**Crystals of three elements: elastic constant C13, band gap and mean nearest-neighbour distance**

This section reports calculated values of the elastic constant C13, band gap and mean nearest-neighbour distance for 14 crystals of three elements. All calculations were carried out in Quantum ESPRESSO 7.5 at the PBE+D3(BJ) level. It is usual for PBE+D3(BJ) to give band gaps below those found by measurement.

```
crystal  structure  C13 (GPa)  band gap (eV)  mean nearest-neighbour distance (Å)
Pb2I3Br       P3m1         10          2.213                               3.1764
Sn2I3Br       P3m1          9          1.687                               3.1241
SnPbI6          R3          8          0.588                               2.9490
In2SbI      P6_3mc          8          0.481                               2.9307
Cd2I3Cl       R-3m          8          1.897                               2.8783
BiTeF       P6_3mc         22          0.995                               2.7047
CdSnBr6         R3          5          1.748                               2.6679
CdGeBr6         R3          5          1.274                               2.5490
Ga2AsP       P-4m2         55          1.068                               2.3918
Al4SeS3       P3m1         10          1.290                               2.3465
Na2MgF4     I4/mmm         32          5.872                               2.0249
Ge2CO2       I-4m2         31          1.465                               1.8460
LiPO3          R3m        -10          3.179                               1.5625
ZnH2O2       P-3m1         22          2.469                               1.2119
```

Knowledge of the elastic constant C13 of a crystal in this table gives little indication of its mean nearest-neighbour distance.